## Computed values: Fermi velocity, maximum zone-centre phonon frequency without LO shift and volume per atom of crystals of two elements

The table covers 13 crystals of two elements. Its columns give the Fermi velocity, maximum zone-centre phonon frequency without LO shift and volume per atom, computed with LDA in the unnamed plane-wave code.

| crystal | mean Fermi velocity (×10⁵ m/s) | max. phonon at Γ, no LO shift (cm⁻¹) | volume per atom (Å³) |
|---|---|---|---|
| ZnAg (P4/mmm) | 14.70 | 170.73 | 14.56 |
| LiZn (P4/mmm) | 10.90 | 374.58 | 13.08 |
| InTe (rock salt) | 10.67 | 92.56 | 28.35 |
| TaC (rock salt) | 9.67 | 572.27 | 10.75 |
| AlCu (WC type) | 8.12 | 321.34 | 12.80 |
| TaRe (Cmmm) | 7.04 | 211.22 | 15.61 |
| NiSn (CsCl type) | 6.14 | 131.97 | 15.21 |
| MnSe (rock salt) | 5.40 | 203.30 | 16.75 |
| NbCu (WC type) | 5.11 | 237.25 | 14.41 |
| Hf2Au (I4/mmm) | 5.08 | 170.49 | 19.27 |
| VO (rock salt) | 4.75 | 263.56 | 8.52 |
| VSi (rock salt) | 3.66 | 423.46 | 13.75 |
| NbPt3 (Cu3Au type) | 2.62 | 174.18 | 15.15 |

Here volume per atom and maximum zone-centre phonon frequency without LO shift mostly move in opposite directions. A larger volume per atom usually comes with a lower maximum zone-centre phonon frequency without LO shift. TaRe and ZnAg break the pattern. With 15.61 Å³ against 14.56 Å³, TaRe has the larger volume per atom. Its maximum zone-centre phonon frequency without LO shift of 211.22 cm⁻¹ is higher than the 170.73 cm⁻¹ of ZnAg. The largest volume per atom belongs to InTe, with 28.35 Å³. The smallest volume per atom belongs to VO, with 8.52 Å³.